The table that follows gives calculated values of mean nearest-neighbour distance and maximum zone-centre phonon frequency without LO shift for 13 crystals of space group P4/nmm. All calculations were run in VASP with PBEsol.

```
crystal  mean nearest-neighbour distance (Å)  max. phonon at Γ, no LO shift (cm⁻¹)
RuWN                                    2.30                                 639.1
RbTlO                                   2.32                                 542.0
CuMo                                    2.55                                 281.3
ZrSiS                                   2.59                                 363.4
TaRh                                    2.61                                 197.5
BaAuTeF                                 2.74                                 226.2
HfSnSe                                  2.78                                 226.7
TiCd                                    2.83                                 276.1
NaCdSi                                  2.84                                 251.2
LaAl2Ag                                 2.99                                 243.3
ThBiSe                                  2.99                                 158.5
CsNaS                                   3.06                                 214.6
ThSb2                                   3.15                                 146.6
```

Broadly speaking, maximum zone-centre phonon frequency without LO shift and mean nearest-neighbour distance move in opposite directions: the crystals whose maximum zone-centre phonon frequency without LO shift is higher mostly show a smaller mean nearest-neighbour distance. Counter to this trend, the maximum zone-centre phonon frequency without LO shift of NaCdSi (251.2 cm⁻¹) is higher than that of TaRh (197.5 cm⁻¹), and yet the mean nearest-neighbour distance of NaCdSi (2.84 Å) is larger than that of TaRh (2.61 Å). No crystal in the table exceeds ThSb2 in mean nearest-neighbour distance (3.15 Å), and none falls below RuWN (2.30 Å).